The table below gives the surface energy and mean nearest-neighbour distance of 7 films with (010) faces, calculated with rigid-ion Morse in LAMMPS.

```
crystal         crystal structure    film  surface energy (J/m²)  mean nearest-neighbour distance (Å)
MgZn3O4(010)                   Cm   4.9 Å                  1.275                               1.9279
SnSiO4(010)                  Cmmm   9.8 Å                  2.019                               1.8338
SnO2(010)                    Pbca   9.7 Å                  2.311                               1.9792
Al2SiGeO7(010)                 Cm  11.8 Å                  2.483                               1.6835
ZrO2(010)                  Pca2_1  15.2 Å                  2.889                               2.1059
Li2ZrO3(010)                 C2/c   9.1 Å                  3.011                               2.0149
Al2O3(010)                   Pbcn   7.2 Å                  3.125                               1.7910
```

No clear relationship between the surface energy and the mean nearest-neighbour distance emerges from this table. At 3.125 J/m², the surface energy of Al2O3(010) exceeds that of every other entry, and at 1.275 J/m², the surface energy of MgZn3O4(010) is below all the rest.